This page collects the band gaps of 9 crystals that contain potassium, as calculated with RPBE in SIESTA. The geometries used here come from an earlier relaxation with PBEsol. Unlike the other columns, the mean atomic mass comes straight from the formula rather than from the calculations.

```
crystal             band gap (eV)  mean atomic mass (u)
KNaBi8I2O12 (Immm)            2.0                    91
K2OsBr6 (Fm-3m)               0.0                    83
KLaO2 (P6_3/mmc)              1.3                    53
KPd2O3 (R-3m)                 0.4                    50
KLaTiSnO6 (F-43m)             2.9                    44
KLaZrTiO6 (F-43m)             2.3                    41
KNbO3 (R3m)                   2.1                    36
KBrO4 (I4_1/a)                3.1                    30
K2GeF6 (P-3m1)                6.3                    29
```

The band gap is largest for K2GeF6 and smallest for K2OsBr6, at 6.3 eV and 0.0 eV respectively. Crystals with a larger band gap mostly show a lower mean atomic mass, with some exceptions. This does not hold for KNaBi8I2O12 and KPd2O3. The band gap of KNaBi8I2O12 is larger (2.0 eV against 0.4 eV), but its mean atomic mass of 91 u is higher than the 50 u of KPd2O3.